### Crystals of space group P2_1/c: bulk modulus, transverse speed of sound, band gap and longitudinal speed of sound

The numbers in this table are calculated, not measured: bulk modulus, transverse speed of sound, band gap and longitudinal speed of sound for 7 crystals of space group P2_1/c, from PBEsol runs in VASP 6.6.1.

```
crystal	bulk modulus (GPa)	transverse speed of sound (km/s)	band gap (eV)	longitudinal speed of sound (km/s)
Ag2Te	71	1.447	0.00	3.30
MgAs4	49	2.388	0.00	4.25
CdP4	65	2.763	0.18	5.18
AuP2	62	2.157	0.24	3.77
LiZnN	77	3.253	0.36	5.65
RuP4	165	4.686	0.65	7.92
SrMgO4	105	3.440	2.61	6.45
```

Band gap and transverse speed of sound tend to go up together here: where the band gap is larger, the transverse speed of sound is mostly higher as well. AuP2 and MgAs4 don't fit this. The band gap of AuP2 is larger (0.24 eV vs. 0.00 eV), but its transverse speed of sound of 2.157 km/s is lower than the 2.388 km/s of MgAs4.